Volume per atom and density calculated for crystals that contain titanium

The following table gives volume per atom and density for 7 crystals that contain titanium. The values were obtained with MACE-MPA-0, as implemented in MACE 0.3.16. The mean atomic mass is derived from the composition and does not depend on the calculations.

| crystal | volume per atom (Å³) | density (g/cm³) | mean atomic mass (u) |
|---|---|---|---|
| Ti4MoN5 (R-3m) | 9.70 | 6.1 | 35.75 |
| TiRuO4 (Cmmm) | 10.94 | 5.4 | 35.49 |
| CdTiO3 (Pnma) | 11.35 | 6.1 | 41.65 |
| Hf2TiGeO8 (C222) | 12.78 | 6.6 | 50.46 |
| TiVSi2 (Cmmm) | 13.65 | 4.7 | 38.74 |
| Sr4Zr2HfTiO12 (P4/m) | 13.75 | 5.7 | 47.56 |
| Ti2SiGe (P2_1/c) | 15.37 | 5.3 | 49.11 |

As a tendency, the mean atomic mass is higher for the crystals with a larger volume per atom. Sr4Zr2HfTiO12 and Hf2TiGeO8 run against this tendency. The volume per atom is 13.75 Å³ for Sr4Zr2HfTiO12 and 12.78 Å³ for Hf2TiGeO8, but the mean atomic mass of Sr4Zr2HfTiO12, 47.56 u, is lower than that of Hf2TiGeO8, 50.46 u. TiVSi2 and Sr4Zr2HfTiO12 have almost the same volume per atom (13.65 Å³ and 13.75 Å³) but clearly different mean atomic mass (38.74 u and 47.56 u). Of the crystals listed, Ti2SiGe has the largest volume per atom (15.37 Å³) and Ti4MoN5 the smallest (9.70 Å³).